Computed substitution energy, maximum gap near the Fermi level and distance to the site's neighbours of point defects in crystals that contain hydrogen

Below are r2SCAN values of substitution energy, maximum gap near the Fermi level and distance to the site's neighbours for 7 point defects in crystals that contain hydrogen, obtained with GPAW 26.7.0.

```
crystal  crystal structure                      defect  substitution energy (eV)  max. gap near the Fermi level (eV)  mean distance to neighbours (Å)
CaMg3H8               Immm  Au-doped, cell of 24 atoms                      3.01                                0.81                             1.92
RbLi2H3              P-3m1  Mg-doped, cell of 24 atoms                      1.06                                3.00                             2.07
BaH2                  Pnma   Y-doped, cell of 24 atoms                      0.69                                2.58                             2.36
NaH              rock salt  Sn-doped, cell of 32 atoms                      3.68                                2.00                             2.56
KHF2                I4/mcm  Rb-doped, cell of 32 atoms                      0.09                                7.97                             2.83
KH               rock salt  Cs-doped, cell of 32 atoms                      0.28                                3.59                             2.99
CsRbH2              P4/mmm   K-doped, cell of 32 atoms                      0.14                                2.79                             3.13
```

Rb-doped KHF2 has the largest maximum gap near the Fermi level (7.97 eV), Au-doped CaMg3H8 the smallest (0.81 eV). Where the substitution energy is higher, the maximum gap near the Fermi level is usually smaller. An exception is Mg-doped RbLi2H3: its substitution energy is higher than that of Y-doped BaH2 (1.06 eV against 0.69 eV), yet its maximum gap near the Fermi level is larger (3.00 eV against 2.58 eV).